## Computed mean nearest-neighbour distance, Poisson's ratio, effective hole mass and band gap of crystals that contain hafnium

Calculations with PBE+D3(BJ) in VASP were carried out for 14 crystals that contain hafnium. The table lists the resulting mean nearest-neighbour distance, Poisson's ratio, effective hole mass and band gap.

| crystal | mean nearest-neighbour distance (Å) | Poisson's ratio | hole mass (mₑ) | band gap (eV) |
|---|---|---|---|---|
| HfTiAs2Br2 (Pm) | 2.5882 | 0.2234 | 1.43 | 0.94 |
| Hf2BrN2Cl (R3m) | 2.3427 | 0.3013 | 1.11 | 2.00 |
| ZrHf3P4I4 (P3m1) | 2.6764 | 0.2037 | 1.05 | 1.45 |
| Zr3HfP4I4 (P3m1) | 2.6823 | 0.2039 | 1.05 | 1.43 |
| ZrHfSn2S8 (P3m1) | 2.5629 | 0.2439 | 0.83 | 0.94 |
| HfSnS4 (P-3m1) | 2.5575 | 0.2258 | 0.72 | 0.91 |
| Hf2PtSnS8 (P2/m) | 2.4790 | 0.2199 | 0.64 | 0.69 |
| ZrHfI2N2 (R3m) | 2.4492 | 0.2823 | 0.63 | 0.78 |
| Hf3SeS5 (R3) | 2.5479 | 0.2105 | 0.62 | 0.76 |
| Hf3PtS8 (P2/m) | 2.4855 | 0.2571 | 0.61 | 0.90 |
| HfPtS4 (P2/m) | 2.4413 | 0.2446 | 0.58 | 0.68 |
| HfSeS (P2_1/m) | 2.5727 | 0.2073 | 0.37 | 0.54 |
| Hf3SeS5 (P3m1) | 2.5502 | 0.2116 | 0.30 | 0.44 |
| ZrHfSeS3 (P3m1) | 2.5676 | 0.2130 | 0.30 | 0.40 |

The upper end of the Poisson's ratio range was 0.3013, for Hf2BrN2Cl. The lower end was 0.2037, for ZrHf3P4I4. As a rule, where the mean nearest-neighbour distance was larger, the Poisson's ratio was lower. HfTiAs2Br2 and Hf3SeS5 (R3) went against this trend. HfTiAs2Br2 had the larger mean nearest-neighbour distance of the two (2.5882 Å against 2.5479 Å), yet its Poisson's ratio was higher: 0.2234 against 0.2105. Another departure from the tendency was recorded for ZrHfSn2S8 against Hf2PtSnS8. Although ZrHfSn2S8 had the larger mean nearest-neighbour distance of the two (2.5629 Å versus 2.4790 Å), its Poisson's ratio was higher than that of Hf2PtSnS8 (0.2439 versus 0.2199).